Computed minimum direct gaps across crystals of space group I4/mmm that contain nitrogen

The following table gathers 6 crystals of space group I4/mmm that contain nitrogen, together with their minimum direct gaps as calculated at the PBE level in FLEUR MaX-R8.1. All calculations start from structures that were relaxed with PBEsol in a previous step. The mean atomic mass is included for comparison. It follows from the formula rather than from any calculation.

<table>
<tr><th>crystal</th><th>mean atomic mass (u)</th><th>minimum direct gap (eV)</th></tr>
<tr><td>Sc2AlN3</td><td>26.5</td><td>0.38</td></tr>
<tr><td>Sc2GaN3</td><td>33.6</td><td>0.47</td></tr>
<tr><td>Sc3Ga2N5</td><td>34.4</td><td>0.43</td></tr>
<tr><td>Sc2AlInN4</td><td>36.0</td><td>0.92</td></tr>
<tr><td>Sc2InN3</td><td>41.1</td><td>0.55</td></tr>
<tr><td>Ba2ZnN2</td><td>73.6</td><td>0.48</td></tr>
</table>

- On the whole, the mean atomic mass rises along with the minimum direct gap: where the minimum direct gap is larger, the mean atomic mass is usually higher too.
- You can see an exception in Sc2AlInN4 and Ba2ZnN2: Sc2AlInN4 has the larger minimum direct gap of the two, 0.92 eV compared with 0.48 eV, and still its mean atomic mass (36.0 u) is lower than that of Ba2ZnN2 (73.6 u).
- The series Sc2AlN3 0.38 eV, Sc2GaN3 0.47 eV, Sc2InN3 0.55 eV shows what happens when one element moves down its group: the minimum direct gap rises with every step.